We computed the density of states near the Fermi level and maximum shift of a host atom of 11 hydrogen interstitials with r2SCAN in VASP. The values are listed below.

| crystal | crystal structure | defect | DOS within 0.4 eV of the Fermi level (states/eV per atom) | max. shift of a host atom (Å) |
|---|---|---|---|---|
| HfC | rock salt | H interstitial, cell of 33 atoms | 0.122 | 0.1 |
| WMo2C3 | P-6m2 | H interstitial, cell of 25 atoms | 0.152 | 0.0 |
| LuH2 | fluorite | H interstitial, cell of 25 atoms | 0.165 | 0.1 |
| ZrH2 | I4/mmm | H interstitial, cell of 25 atoms | 0.237 | 0.0 |
| HfTaC2 | R-3m | H interstitial, cell of 29 atoms | 0.252 | 0.1 |
| TaC | rock salt | H interstitial, cell of 33 atoms | 0.278 | 0.2 |
| CaN2 | I4/mmm | H interstitial, cell of 25 atoms | 0.437 | 0.2 |
| Mo3Si | Pm-3n | H interstitial, cell of 33 atoms | 0.454 | 0.1 |
| YSe | rock salt | H interstitial, cell of 33 atoms | 0.483 | 0.2 |
| TiSi | Cmmm | H interstitial, cell of 33 atoms | 0.528 | 0.4 |
| Cr3B2 | P4/mbm | H interstitial, cell of 31 atoms | 0.711 | 0.2 |

Looking down the table, one sees that the maximum shift of a host atom mostly follows the density of states near the Fermi level: crystals with a higher density of states near the Fermi level usually have a larger maximum shift of a host atom. The H interstitial in ZrH2 is an exception to this trend: its density of states near the Fermi level is higher than that of the H interstitial in HfC (0.237 states/eV per atom against 0.122 states/eV per atom), yet its maximum shift of a host atom is smaller (0.0 Å against 0.1 Å). The highest density of states near the Fermi level in the table belongs to the H interstitial in Cr3B2, with 0.711 states/eV per atom, and the lowest density of states near the Fermi level to the H interstitial in HfC, with 0.122 states/eV per atom. Averaged over the 4 crystals that contain carbon, the density of states near the Fermi level is 0.201 states/eV per atom. For the others, the mean is 0.431 states/eV per atom.